Germanium vacancies: defect formation energy, maximum shift of a host atom and outward shift of the neighbours

For 15 germanium vacancies the calculated defect formation energy, maximum shift of a host atom and outward shift of the neighbours are given below. The calculations used PET-OMat-S and were run in UPET 0.3.1.

| crystal | crystal structure | defect | defect formation energy (eV) | max. shift of a host atom (Å) | mean outward shift of neighbours (Å) |
|---|---|---|---|---|---|
| Si3Ge3C2 | R3m | Ge vacancy (next to 1 C), cell of 31 atoms | 0.105 | 0.54 | 0.12 |
| HfNiGe | half-Heusler | Ge vacancy, cell of 23 atoms | 4.156 | 0.05 | 0.05 |
| Ge3N4 | P6_3/m | Ge vacancy, cell of 41 atoms | 8.837 | 0.26 | 0.00 |
| Pt4Si3Ge | Pmn2_1 | Ge vacancy, cell of 31 atoms | 0.794 | 0.17 | -0.06 |
| Pt4Si3Ge3 | P-6m2 | Ge vacancy (7-fold site), cell of 29 atoms | 0.607 | 0.18 | -0.13 |
| Si4Ge3Sn | P3m1 | Ge vacancy (next to 4 Ge), cell of 31 atoms | 2.368 | 0.29 | -0.17 |
| Si5Ge3 | Amm2 | Ge vacancy (next to 1 Ge and 3 Si), cell of 31 atoms | 3.212 | 0.59 | -0.28 |
| Si3Ge2 | Imm2 | Ge vacancy (next to 4 Ge), cell of 29 atoms | 2.659 | 0.41 | -0.28 |
| SiGe13 | R3m | Ge vacancy (site 10 of 13), cell of 41 atoms | 2.356 | 0.41 | -0.31 |
| SiGe6 | C2/m | Ge vacancy (site 2 of 6), cell of 41 atoms | 2.393 | 0.41 | -0.36 |
| Si5Ge4Sn3C4 | P3m1 | Ge vacancy (site 4 of 4), cell of 47 atoms | -1.492 | 0.46 | -0.38 |
| Si2GeC | P3m1 | Ge vacancy, cell of 35 atoms | -0.941 | 0.50 | -0.39 |
| Si6Ge | R3m | Ge vacancy (site 1 of 2), cell of 41 atoms | 3.375 | 0.66 | -0.39 |
| Si5Ge8Sn3 | Cm | Ge vacancy (site 5 of 8), cell of 31 atoms | 2.212 | 2.20 | -0.52 |
| Ge3Sn | P3m1 | Ge vacancy (next to 4 Ge), cell of 35 atoms | 1.387 | 2.17 | -0.61 |

On the whole, the maximum shift of a host atom falls as the outward shift of the neighbours rises: where the outward shift of the neighbours is larger, the maximum shift of a host atom is mostly smaller. Compare the Ge vacancy in Si3Ge3C2 and the Ge vacancy in Si4Ge3Sn: outward shift of the neighbours 0.12 Å and -0.17 Å, maximum shift of a host atom 0.54 Å and 0.29 Å. Here the crystal with the larger outward shift of the neighbours has the larger maximum shift of a host atom, against the trend.

The Ge vacancy in Si5Ge3 and the Ge vacancy in Si5Ge4Sn3C4 form another exception: the Ge vacancy in Si5Ge3 has the larger outward shift of the neighbours (-0.28 Å against -0.38 Å), yet its maximum shift of a host atom, 0.59 Å, is larger than the 0.46 Å of the Ge vacancy in Si5Ge4Sn3C4. The Ge vacancy in Si5Ge8Sn3 has the largest maximum shift of a host atom here, at 2.20 Å, and the Ge vacancy in HfNiGe the smallest, at 0.05 Å. The mean maximum shift of a host atom is 1.28 Å for the 4 crystals that contain tin and 0.38 Å for the rest.